Calculations with PBEsol in VASP gave electron affinity, minimum direct gap and ionisation energy for 12 films with (10-10) faces, as tabulated below.

```
crystal,crystal structure,film,electron affinity (eV),minimum direct gap (eV),ionisation energy (eV)
CsMgCl3(10-10),P6_3/mmc,12.5 Å,1.1,5.149,6.22
BeO(10-10),wurtzite,14.0 Å,1.3,5.890,7.12
SnC(10-10),wurtzite,"6.1 Å, H-capped",2.3,2.288,4.61
NaSrAs(10-10),P-62m,6.7 Å,2.7,0.330,2.96
MgS(10-10),wurtzite,13.9 Å,3.2,3.166,6.41
MgTe(10-10),wurtzite,11.9 Å,3.4,2.438,5.88
Mg3Zn2CdTe6(10-10),P31m,13.4 Å,3.6,1.931,5.58
ZnS(10-10),–,"10 Å, S at the surface",3.7,2.283,5.95
Ga3Sb2As(10-10),–,"11 Å, As at the surface",4.2,0.546,4.79
HgS(10-10),P3_221,11.9 Å,4.4,1.565,5.92
GaInCu2O4(10-10),P-3m1,5.4 Å,4.6,0.944,5.20
WTeO6(10-10),R-3,5.9 Å,6.6,1.955,8.56
```

Crystals with a larger minimum direct gap mostly have a higher ionisation energy as well. Compare SnC(10-10) and HgS(10-10): SnC(10-10) has the larger minimum direct gap (2.288 eV, 1.565 eV), yet its ionisation energy of 4.61 eV is lower than that of HgS(10-10), 5.92 eV.